# Table of crystals of three elements with their mean nearest-neighbour distance and density

The following table collects calculated mean nearest-neighbour distance and density for 7 crystals of three elements. We obtain them with PET-OMat-S in UPET.

```
crystal   structure  mean nearest-neighbour distance (Å)  density (g/cm³)
Al3B2N5         R3m                                1.697             3.25
CoIr3Sn4         R3                                2.717            13.23
GdAgGe        P-62m                                2.856             8.67
Mg4TeS3        P3m1                                2.502             2.60
Li2BrCl        Amm2                                2.602             2.60
InAgSe2       I-42d                                2.653             5.45
Ga4PN3         P3m1                                2.018             5.32
```

Crystals with a higher density mostly have a larger mean nearest-neighbour distance as well. Ga4PN3 runs against this tendency: its density is higher than that of Li2BrCl (5.32 g/cm³ against 2.60 g/cm³), yet its mean nearest-neighbour distance is smaller (2.018 Å against 2.602 Å).